This table contains 20 crystals that contain tungsten. Their mean nearest-neighbour distance and electron mean free path at 300 K were computed in the unnamed plane-wave code with r2SCAN.

| crystal | mean nearest-neighbour distance (Å) | electron mean free path at 300 K (nm) |
|---|---|---|
| TiTa2W (Heusler) | 2.81 | 2.33 |
| Ta3W5 (Im-3m) | 2.78 | 22.28 |
| TiTaW2 (Heusler) | 2.77 | 4.42 |
| TaNbRuW (F-43m) | 2.76 | 16.11 |
| TaW5Mo2 (I4/mmm) | 2.75 | 21.87 |
| TiW (Fd-3m) | 2.75 | 2.50 |
| W3Mo (P4/mmm) | 2.74 | 16.44 |
| W3Mo5 (Im-3m) | 2.73 | 13.77 |
| ReW (CsCl type) | 2.71 | 2.91 |
| AlNiWMo (F-43m) | 2.64 | 4.08 |
| TaW2Ge6 (C222) | 2.63 | 4.22 |
| WMoSi2Ge2 (Cmmm) | 2.62 | 37.22 |
| VWSi2Ge2 (Amm2) | 2.60 | 10.76 |
| HfWSi (Ima2) | 2.60 | 5.48 |
| IrW7 (Pm-3) | 2.58 | 3.43 |
| Ta3WSi2 (Fmm2) | 2.58 | 3.29 |
| AlCuW (Imma) | 2.53 | 8.99 |
| TaWMoP3 (P-6) | 2.47 | 11.32 |
| Nb4WC2N3 (P-6m2) | 2.22 | 6.36 |
| NbW2CN2 (P3m1) | 2.18 | 4.94 |

The longest electron mean free path at 300 K in the table is found for WMoSi2Ge2 (37.22 nm), the shortest for TiTa2W (2.33 nm). The electron mean free path at 300 K does not follow the mean nearest-neighbour distance in any clear way here. Averaged over the 6 crystals that contain molybdenum, the electron mean free path at 300 K is 17.45 nm, while the remaining crystals average 7.00 nm.